Mean nearest-neighbour distance, band gap and electron affinity across sheets that contain germanium

The mean nearest-neighbour distance, band gap and electron affinity in this table come from r2SCAN+D3(BJ) calculations in the unnamed plane-wave code and cover 7 sheets that contain germanium.

```
crystal,form,mean nearest-neighbour distance (Å),band gap (eV),electron affinity (eV)
TiGeTe6,single layer,2.78,0.562,4.35
GeSbTe3,2 layers,2.65,0.689,4.19
InGeTe3,single layer,2.63,1.283,4.23
GeBiTe3,single layer,2.67,1.364,4.09
GeSnS4,single layer,2.26,1.727,4.33
Ge3As2P,single layer,2.39,1.898,3.76
GeAsSe,single layer,2.39,2.268,3.66
```

- Sorting by electron affinity puts the crystals roughly, but not exactly, in order of falling band gap.
- One case against the trend: for GeSnS4 the electron affinity is 4.33 eV and the band gap is 1.727 eV, for GeSbTe3 the electron affinity is 4.19 eV and the band gap is 0.689 eV. The larger electron affinity here comes with the larger band gap.
- The largest electron affinity in the table belongs to TiGeTe6 (4.35 eV), the smallest to GeAsSe (3.66 eV).